# Band gaps in crystals of space group C2

This table covers 8 crystals of space group C2. Its columns give the band gaps. The numbers come from HSE06@PBE calculations run in GPAW. Before these calculations, the structures were relaxed. The method used for that step was PBE. One column is different from the others. The mean atomic mass comes from the formula, not from the calculations.

| crystal | band gap (eV) | mean atomic mass (u) |
|---|---|---|
| Na2HfWO6 | 5.32 | 50 |
| HfSi2O6 | 6.73 | 37 |
| ZnHg2S3 | 2.50 | 94 |
| HgCdSe2 | 0.83 | 118 |
| ZnHg2Te3 | 1.21 | 142 |
| Al2GaP3O12 | 6.88 | 23 |
| ZnHg2Se3 | 1.67 | 117 |
| Li2HfWO6 | 5.27 | 47 |

There is a tendency in the table. Crystals with a larger band gap generally show a lower mean atomic mass. It holds for most crystals, but not necessarily for all. Take Na2HfWO6 and Li2HfWO6 as a counterexample. Their band gap values are 5.32 eV and 5.27 eV. Their mean atomic mass values are 50 u and 47 u. So Na2HfWO6 has the larger band gap, but its mean atomic mass is higher.